Recorded below are the density of states near the Fermi level, surface energy and mean nearest-neighbour distance of 12 films with (001) faces. Every value was calculated with PBEsol using GPAW 26.7.0.

```
crystal        crystal structure    film  DOS within 0.2 eV of the Fermi level (states/eV per atom)  surface energy (J/m²)  mean nearest-neighbour distance (Å)
ZnBi(001)                   Pbca  12.4 Å                                                       0.19                  0.219                                 2.64
Li9Al4(001)                 C2/m   5.2 Å                                                       0.34                  0.623                                 2.69
PdGe(001)                   Pnma  12.4 Å                                                       0.40                  1.435                                 2.48
GeSb(001)              rock salt  11.4 Å                                                       0.46                  0.394                                 2.74
Fe2MoB4(001)                Immm  12.5 Å                                                       0.51                  2.739                                 1.94
CsSi(001)                   Cmcm   9.7 Å                                                       0.66                  0.360                                 2.94
LiCoAs(001)               P4/nmm  12.1 Å                                                       0.75                  0.432                                 2.44
CoPdSiGe(001)               P2_1   4.7 Å                                                       0.79                  1.277                                 2.29
WMo2(001)                 I4/mmm  18.8 Å                                                       0.80                  3.593                                 2.68
Ni2Mo(001)                  Immm  15.2 Å                                                       0.96                  2.943                                 2.51
AlCoRu(001)                 Cmcm   4.2 Å                                                       1.35                  2.067                                 2.43
Rh(001)                      fcc  13.2 Å                                                       1.43                  2.754                                 2.65
```

Sorting the table by density of states near the Fermi level shows the surface energy increasing for the most part. The tendency fails for CsSi(001) relative to Li9Al4(001): the density of states near the Fermi level is higher for CsSi(001) (0.66 states/eV per atom, as against 0.34 states/eV per atom), whereas the surface energy is lower (0.360 J/m², as against 0.623 J/m²). For CoPdSiGe(001) and WMo2(001) the density of states near the Fermi level is nearly equal (0.79 states/eV per atom, 0.80 states/eV per atom), while the surface energy differs markedly (1.277 J/m², 3.593 J/m²).